**Computed volume per atom and effective electron mass of selected crystals that contain sulfur**

Calculations were carried out with CP2K 2026.2 at the PBE level for 7 crystals that contain sulfur. The volume per atom and effective electron mass obtained are listed below.

```
crystal            volume per atom (Å³)  electron mass (mₑ)
Zr2TeS3 (C2)                     34.338                0.94
LiNbS3 (R3c)                     19.894                0.67
NaYS2 (R-3m)                     23.091                0.58
CaS (rock salt)                  23.548                0.42
NaLiS2 (P6_3/mmc)                20.189                0.38
BaTiSO2 (P4/mmm)                 16.652                0.38
CdS (wurtzite)                   26.317                0.12
```

For the crystals listed, the effective electron mass does not follow the volume per atom in any evident way.

Volumes calculated with PBE are usually slightly larger than measured ones, so the densities come out slightly too low.